# Density, volume per atom and elastic constant C44 of crystals of two elements

So what's in the table: 16 crystals of two elements, with density, volume per atom and elastic constant C44 for each, worked out using AM05 in SIESTA 5.4.2.

```
crystal     structure  density (g/cm³)  volume per atom (Å³)  C44 (GPa)
Na2Se           Pn-3m            1.679                 41.20        3.8
CsCl        CsCl type            3.974                 35.17        7.0
PbSe        rock salt            8.094                 29.36       17.2
NaIn2          P6/mmm            5.396                 25.91        8.0
NaIn3      Cu3Au type            6.075                 25.11       14.4
LiTl            Fd-3m            7.950                 22.07       14.5
NaAg        CsCl type            4.978                 21.82       24.2
NaAu2          P6/mmm           12.248                 18.84        8.7
InAg3      Cu3Au type           10.044                 18.12       49.7
Ti2Ni    antifluorite            5.380                 15.89        1.6
Cu3Au      Cu3Au type           12.583                 12.79       94.3
Fe3Au      Cu3Au type           11.854                 12.77      115.8
ZrC         rock salt            6.739                 12.72      156.6
NbO             Pm-3m            7.358                 12.29      120.4
Co3Au      Cu3Au type           12.884                 12.04      136.7
TaB         rock salt           13.479                 11.81      131.0
```

The range of elastic constant C44 runs from 1.6 GPa for Ti2Ni up to 156.6 GPa for ZrC. Elastic constant C44 and volume per atom mostly pull in opposite directions in this table. PbSe and Ti2Ni don't follow the trend. The elastic constant C44 of PbSe is 17.2 GPa, that of Ti2Ni 1.6 GPa, yet PbSe has the larger volume per atom: 29.36 Å³ against 15.89 Å³. The 5 crystals that contain sodium have a mean elastic constant C44 of 11.8 GPa, the rest 76.8 GPa.